### Mean nearest-neighbour distance and work function of films that contain molybdenum

The 6 films that contain molybdenum in the table below were treated with PBE in VASP, and their calculated mean nearest-neighbour distance and work function are listed.

| crystal | crystal structure | film | mean nearest-neighbour distance (Å) | work function (eV) |
|---|---|---|---|---|
| Ta2Nb5Mo3(100) | – | 8 Å, Ta at the surface | 2.709 | 3.79 |
| TaMo(110) | – | 9 Å, Mo at the surface | 2.660 | 4.35 |
| TiMo(001) | – | 10 Å, Ti at the surface | 2.567 | 3.44 |
| W2MoSi6(001) | C222 | 13.3 Å | 2.511 | 4.27 |
| WMoSi4(100) | C2/m | 3.9 Å | 2.509 | 4.47 |
| MoN(101) | I4/mmm | 8.3 Å | 1.961 | 4.37 |

The largest mean nearest-neighbour distance in the table is that of Ta2Nb5Mo3(100) (2.709 Å), and the smallest is that of MoN(101) (1.961 Å). Broadly speaking, the mean nearest-neighbour distance and the work function move in opposite directions: where the former is larger, the latter is usually smaller. The comparison of Ta2Nb5Mo3(100) with TiMo(001) runs counter to this trend. Although Ta2Nb5Mo3(100) has the larger mean nearest-neighbour distance of the two (2.709 Å against 2.567 Å), its work function is larger (3.79 eV against 3.44 eV).